Calculated density, Poisson's ratio and Young's modulus of crystals of space group Fm-3m

The following table gives calculated values for 14 crystals of space group Fm-3m. The density, Poisson's ratio and Young's modulus were computed with PET-MAD-S 1.6, and all runs were performed with UPET.

| crystal | density (g/cm³) | Poisson's ratio | Young's modulus (GPa) |
|---|---|---|---|
| Cs2SnI6 | 4.706 | 0.31 | 12 |
| Cs2LaAgCl6 | 3.643 | 0.34 | 24 |
| K6CdCl8 | 2.171 | 0.27 | 25 |
| Ca3Al | 1.963 | 0.29 | 37 |
| Cs2NaScCl6 | 3.141 | 0.23 | 37 |
| Ba2MgWSe6 | 5.987 | 0.31 | 66 |
| InAg7 | 10.052 | 0.35 | 69 |
| K2CaMgF6 | 2.906 | 0.29 | 82 |
| Nb3Mo | 8.905 | 0.39 | 83 |
| Ta3Mo | 15.240 | 0.35 | 149 |
| Ba2SrSO6 | 5.979 | 0.26 | 177 |
| NbW3 | 16.272 | 0.29 | 260 |
| BaSrTi2O6 | 5.602 | 0.23 | 281 |
| AlIr7 | 20.200 | 0.24 | 400 |

The density ranges from 1.963 g/cm³ for Ca3Al to 20.200 g/cm³ for AlIr7. The table shows a tendency for Young's modulus and density to increase together, though not without exceptions. The comparison of BaSrTi2O6 with InAg7 runs against this tendency. Although the Young's modulus of BaSrTi2O6 is higher, at 281 GPa compared with 69 GPa, its density of 5.602 g/cm³ is lower than the 10.052 g/cm³ of InAg7. For the 3 entries that contain chlorine, the mean density amounts to 2.985 g/cm³, as against 8.892 g/cm³ for the remainder.

Whether every one of these crystals can be prepared is not shown by calculations of this kind, and some exist only on paper.